Crystals that contain aluminium: estimated Vickers hardness and Debye temperature

For 7 crystals that contain aluminium the estimated Vickers hardness and Debye temperature were computed with MACE-MPA-0+D3(BJ), using MACE 0.3.16, and the results are listed below.

| crystal | structure | estimated Vickers hardness (GPa) | elastic Debye temperature (K) |
|---|---|---|---|
| AlGaIn3Sb5 | R3m | 2.9 | 199 |
| AlGa4Sb5 | I-4m2 | 3.9 | 240 |
| AlGa2InSbP3 | Pm | 4.4 | 300 |
| Al2GaB2As5 | Imm2 | 5.9 | 366 |
| Al8As5P3 | P2 | 5.7 | 408 |
| AlGa3In2N6 | Cm | 12.4 | 525 |
| AlGa2N3 | Imm2 | 15.5 | 659 |

In most cases, a crystal whose estimated Vickers hardness is higher also has a Debye temperature that is higher. Al2GaB2As5 goes against this. Its estimated Vickers hardness is higher than that of Al8As5P3 (5.9 GPa against 5.7 GPa), yet its Debye temperature is lower (366 K against 408 K). Of all the entries, AlGa2N3 comes out with the highest Debye temperature (659 K) and AlGaIn3Sb5 with the lowest (199 K). Keep in mind that these results say nothing about whether each crystal can be made. Some of them exist only on paper.